Below are 16 crystals that contain tin with their lattice thermal conductivity at 300 K and band gap. The values were calculated with r2SCAN, using the unnamed code.

```
crystal               lattice thermal conductivity at 300 K (W/(m K))  band gap (eV)
Cu2SnS3 (Imm2)                                                    6.4           0.00
Si7Sn5 (P3m1)                                                    17.1           0.00
Cu2HgSnS4 (I-42m)                                                 2.1           0.00
CdAg2SnSe4 (I-42m)                                                0.7           0.17
Cu2ZnSnS4 (P-42m)                                                10.0           0.19
Cu2ZnSnS4 (I-42m)                                                 9.8           0.33
CdSnAsP (I2_12_12_1)                                             12.0           0.36
Si5GeSn2 (Cmm2)                                                  37.4           0.40
Zn2GeSnAs4 (I-4)                                                 15.7           0.48
HfSnS4 (I-4)                                                      1.3           1.90
SiSn3O8 (C2/m)                                                   21.3           2.15
TiSnO4 (I4_1md)                                                   6.8           2.20
Hf2SiSnO8 (Immm)                                                 13.4           2.75
HfGe2SnO8 (I-4)                                                   7.1           3.17
Ba3TiSn2O9 (P-3m1)                                                6.9           3.30
Ca2SnO4 (Pbam)                                                   11.3           3.52
```

The lattice thermal conductivity at 300 K does not follow the band gap in any clear way in this set.